Data set of crystals of three elements with effective electron mass and minimum direct gap

With PBEsol+D3 in SIESTA 5.4.2, the effective electron mass and minimum direct gap were calculated for 9 crystals of three elements. The table collects the results. The geometries come from an earlier relaxation with PBEsol. The mean atomic mass is not a result of the calculations. It follows directly from the chemical formula.

```
crystal   structure  electron mass (mₑ)  minimum direct gap (eV)  mean atomic mass (u)
Ge2CO6         C222               0.483                      3.3                 28.14
CaCdF4         C2/m               0.522                      4.5                 38.08
Cd7HgSe8         Cm               0.049                      0.5                101.20
Ge5PbC6        P3m1               0.397                      1.3                 53.53
AlIn2N3       I-4m2               0.095                      0.6                 49.77
Ga5InP6          R3               0.163                      1.2                 54.11
CaPbF4       P2_1/m               0.857                      4.9                 53.88
Si6SnC7         R3m               0.401                      2.1                 26.52
AlB2N3        I-4m2               0.426                      3.5                 15.10
```

Across the table, a larger effective electron mass is mostly found in crystals whose minimum direct gap is larger. Not every pair follows this. AlB2N3 has a larger minimum direct gap than Ge2CO6, 3.5 eV against 3.3 eV, yet its effective electron mass is smaller: 0.426 mₑ against 0.483 mₑ.